# On the Fermi velocity and density of states near the Fermi level of crystals of space group R-3m

We calculated the Fermi velocity and density of states near the Fermi level of 14 crystals of space group R-3m with PBEsol, running SIESTA, and the values are set out in the table below. The calculations started from structures that had already been relaxed with PBE. The mean atomic mass listed in the table followed from the formula alone, not from the calculations.

| crystal | mean Fermi velocity (×10⁵ m/s) | mean atomic mass (u) | DOS within 0.2 eV of the Fermi level (states/eV per atom) |
|---|---|---|---|
| Hg2SeS | 4.83 | 128.05 | 0.455 |
| NiAu | 2.90 | 127.83 | 1.299 |
| PdPt | 3.29 | 150.75 | 1.966 |
| RuMo | 5.29 | 98.51 | 1.060 |
| LaYSb2 | 6.07 | 117.83 | 0.157 |
| FeNi2Pt | 3.27 | 92.08 | 1.059 |
| HfNbGe2 | 3.97 | 104.16 | 0.570 |
| CoRh | 3.44 | 80.92 | 1.500 |
| TiIn | 2.63 | 81.34 | 1.117 |
| Al3Cu | 10.19 | 36.12 | 0.361 |
| Zn2SeS | 3.77 | 60.45 | 0.178 |
| ZrMoN2 | 4.75 | 53.80 | 0.550 |
| Ni2PdPt | 2.80 | 104.72 | 1.609 |
| MnCoS2 | 3.78 | 44.50 | 0.627 |

In most cases, a crystal with a higher density of states near the Fermi level than another had a lower Fermi velocity. One exception was RuMo: its density of states near the Fermi level was higher than that of Zn2SeS (1.060 states/eV per atom against 0.178 states/eV per atom), yet its Fermi velocity, 5.29 ×10⁵ m/s, was higher than the 3.77 ×10⁵ m/s of Zn2SeS. For the 3 crystals that contain nickel, the mean Fermi velocity was 2.99 ×10⁵ m/s. For the rest of the table it was 4.73 ×10⁵ m/s.